The table lists the density and lattice parameter a of 8 crystals of space group Fmmm that contain selenium, as calculated with MACE-MPA-0 in MACE 0.3.16. The column of mean atomic masses is taken from the formulas and does not stem from the calculations.

<table>
<tr><th>crystal</th><th>density (g/cm³)</th><th>a (Å)</th><th>mean atomic mass (u)</th></tr>
<tr><td>Al2TeSe</td><td>4.07</td><td>6.378</td><td>65.13</td></tr>
<tr><td>Ga2TeSe</td><td>5.38</td><td>6.600</td><td>86.50</td></tr>
<tr><td>Cs2Pd3Se4</td><td>5.51</td><td>6.637</td><td>100.11</td></tr>
<tr><td>In2TeSe</td><td>5.66</td><td>7.127</td><td>109.05</td></tr>
<tr><td>TeSe3</td><td>5.90</td><td>5.829</td><td>91.13</td></tr>
<tr><td>GaAgTeSe</td><td>6.35</td><td>6.524</td><td>96.04</td></tr>
<tr><td>Cs2Pt3Se4</td><td>6.88</td><td>6.632</td><td>129.66</td></tr>
<tr><td>Pd2SeO</td><td>7.60</td><td>6.356</td><td>76.95</td></tr>
</table>

Where the mean atomic mass is higher, the lattice parameter a is, as a rule, larger too. Against this trend, the lattice parameter a of TeSe3 (5.829 Å) is smaller than that of Al2TeSe (6.378 Å), even though the mean atomic mass of TeSe3 (91.13 u) is higher than that of Al2TeSe (65.13 u). When one element is replaced by its heavier group homologues, as in Al2TeSe 6.378 Å, Ga2TeSe 6.600 Å, In2TeSe 7.127 Å, the lattice parameter a is found to increase at each step.